Point defects in crystals that contain sulfur, with calculated maximum gap near the Fermi level, change in volume per atom and distance to the site's neighbours

Listed below are 11 point defects in crystals that contain sulfur. For each, the maximum gap near the Fermi level, change in volume per atom and distance to the site's neighbours were calculated with r2SCAN, using the unnamed plane-wave code.

| crystal | crystal structure | defect | max. gap near the Fermi level (eV) | change in volume (%) | mean distance to neighbours (Å) |
|---|---|---|---|---|---|
| CaLa2S4 | I-42d | Se-doped, cell of 28 atoms | 2.5 | 0.84 | 3.165 |
| HgS | zinc blende | 6.25% Pb | 0.4 | 1.88 | 2.810 |
| Zn4Cd2Te3S3 | Cm | In-doped, cell of 36 atoms | 1.0 | 0.93 | 2.710 |
| SnS2 | Fd-3m | Se-doped, cell of 24 atoms | 1.2 | -1.11 | 2.546 |
| GeS2 | I-42d | Te-doped, cell of 48 atoms | 2.3 | 1.74 | 2.539 |
| Cd3Hg2SeS4 | R3m | 12.5% In | 0.3 | 0.76 | 2.515 |
| CuSbS2 | Pnma | Ag-doped, cell of 32 atoms | 0.8 | -0.24 | 2.480 |
| Ge2Se3S | C2 | 16.7% As | 0.6 | -2.40 | 2.436 |
| BeS | zinc blende | 3.7% Br | 3.6 | 0.77 | 2.360 |
| Zn7CdS8 | P3m1 | 4.17% P | 2.1 | 0.04 | 2.313 |
| Mg4ZnHgSe2S4 | Cm | N-doped, cell of 24 atoms | 2.1 | -4.76 | 2.008 |

The largest change in volume per atom in the table belongs to HgS with 6.25% Pb, at 1.88 %. The smallest belongs to N-doped Mg4ZnHgSe2S4, at -4.76 %. The change in volume per atom and the distance to the site's neighbours tend to rise together. Where the change in volume per atom is larger, the distance to the site's neighbours is mostly larger too. BeS with 3.7% Br and Se-doped SnS2 go against this tendency. BeS with 3.7% Br has the larger change in volume per atom of the two (0.77 % against -1.11 %). Yet its distance to the site's neighbours is smaller (2.360 Å against 2.546 Å). A mean change in volume per atom of -2.13 % holds for the 3 crystals that contain selenium. The remaining crystals give a mean of 0.61 %.